For 15 crystals that contain tin, the table gives band gaps as calculated with LAK in VASP. The crystal structures come from an earlier relaxation with r2SCAN+rVV10. Mean atomic masses are taken from the formulas, not from the calculations.

| crystal | structure | mean atomic mass (u) | band gap (eV) |
|---|---|---|---|
| SnSeS | P6_3mc | 76.58 | 1.33 |
| CdSnS2 | P4mm | 73.81 | 0.00 |
| Sn2TeSe3 | P3m1 | 100.32 | 0.00 |
| ReSnTe2Se2 | Pm | 119.68 | 0.00 |
| CdSnO2 | P4mm | 65.78 | 0.65 |
| SiSnPbC | R3m | 91.50 | 0.00 |
| SnICl | Pnma | 93.69 | 2.92 |
| ZnSnN2 | P-6m2 | 53.03 | 0.00 |
| Ge2Sn2Se3S | Pm | 81.46 | 1.25 |
| SnTe | Cmc2_1 | 123.16 | 0.40 |
| SnCl2 | fluorite | 63.20 | 3.17 |
| Si4Ge2SnC3 | Imm2 | 41.23 | 0.00 |
| GeSnS2 | P2_1/c | 63.86 | 1.49 |
| SnPb5O8 | P-1 | 91.62 | 2.94 |
| HfSnO3 | R-3 | 69.04 | 2.38 |

The mean band gap is 0.13 eV among the 3 crystals that contain tellurium and 1.34 eV among the rest. Sorting by band gap leaves the mean atomic mass without any clear pattern.